### Table of effective electron mass, formation energy and lattice parameter a for crystals of space group Fm-3m that contain oxygen

Listed are 9 crystals of space group Fm-3m that contain oxygen with their effective electron mass, formation energy and lattice parameter a, all computed at the PBEsol level in GPAW.

```
crystal,electron mass (mₑ),formation energy (eV/atom),a (Å)
Ba2ZrTiO6,0.576,-3.2859,8.15
Sr2ScTaO6,0.537,-3.2558,8.07
BaCaTi2O6,0.544,-3.1559,7.84
Ca2HfSnO6,0.357,-2.7302,8.09
Ba3WO6,0.629,-2.6227,8.83
ScTaGe2O6,0.277,-2.0302,7.97
Ba2BiAsO6,0.296,-2.0085,8.33
CaAsO3,0.236,-1.8817,7.76
Na2NbBiO6,0.271,-1.8131,8.05
```

The effective electron mass mostly falls as the formation energy rises, being smaller in crystals whose formation energy is higher. The tendency fails for Ba3WO6 compared with Sr2ScTaO6: formation energy -2.6227 eV/atom against -3.2558 eV/atom, yet effective electron mass 0.629 mₑ against 0.537 mₑ, so its effective electron mass is larger despite its higher formation energy. The largest effective electron mass belongs to Ba3WO6 (0.629 mₑ), the smallest effective electron mass to CaAsO3 (0.236 mₑ).